Here 9 films with (001) faces are compared by their minimum direct gap and mean nearest-neighbour distance, each value calculated with LDA as implemented in Quantum ESPRESSO.

```
crystal        crystal structure                    film  minimum direct gap (eV)  mean nearest-neighbour distance (Å)
SiO2(001)               P4_12_12                   6.8 Å                      3.7                               1.5736
Al2O3(001)                  C2/m                  21.7 Å                      3.0                               1.7660
TiO2(001)               P4_2/mnm                   7.3 Å                      1.7                               1.8486
LiF(001)               rock salt                  17.6 Å                      7.3                               1.9435
Sc2AlN3(001)                Cmcm                   4.3 Å                      1.0                               2.0328
MgO(001)                       –  8 Å, Mg at the surface                      3.7                               2.0743
MgZnO2(001)                    –  8 Å, Zn at the surface                      2.8                               2.0812
Fe3Se2S4(001)                  –  8 Å, Se at the surface                      0.3                               2.1500
NaF(001)               rock salt                   4.5 Å                      5.8                               2.2429
```

If the crystals are sorted by mean nearest-neighbour distance, the minimum direct gap column does not follow in any clear way. Of all entries, LiF(001) shows the largest minimum direct gap (7.3 eV), while Fe3Se2S4(001) shows the smallest (0.3 eV).